## Formation energy, minimum optical phonon frequency and minimum direct gap across crystals of space group I4/mmm that contain oxygen

Let me start with what is in the table: 10 crystals of space group I4/mmm that contain oxygen and their formation energy, minimum optical phonon frequency and minimum direct gap, each value from a VASP calculation with PBE.

| crystal | formation energy (eV/atom) | min. optical phonon at Γ (cm⁻¹) | minimum direct gap (eV) |
|---|---|---|---|
| Cd2SiO4 | -1.55 | 94 | 1.691 |
| SrLi2Ta2O7 | -2.82 | 68 | 2.627 |
| Y2TeO2 | -2.98 | 62 | 2.209 |
| LiAuO | -1.01 | 56 | 1.525 |
| Zr3Hf2O10 | -3.42 | 41 | 3.491 |
| CsAgO | -0.80 | 34 | 1.446 |
| Sc2SeO2 | -2.87 | -29 | 1.987 |
| Sr4Bi2O | -1.49 | -56 | 0.958 |
| Mg2SiO4 | -2.46 | -148 | 4.265 |
| Ca4ZnO5 | -2.60 | -165 | 2.621 |

Broadly, crystals with a larger minimum direct gap have a lower formation energy, though not every pair follows this. One exception is Mg2SiO4 against Y2TeO2: Mg2SiO4 has the larger minimum direct gap (4.265 eV against 2.209 eV), yet its formation energy is higher, -2.46 eV/atom against -2.98 eV/atom.

If a phonon frequency in the table has a minus sign, that's the convention for an imaginary frequency. And an imaginary frequency is the sign that the crystal isn't stable in this form.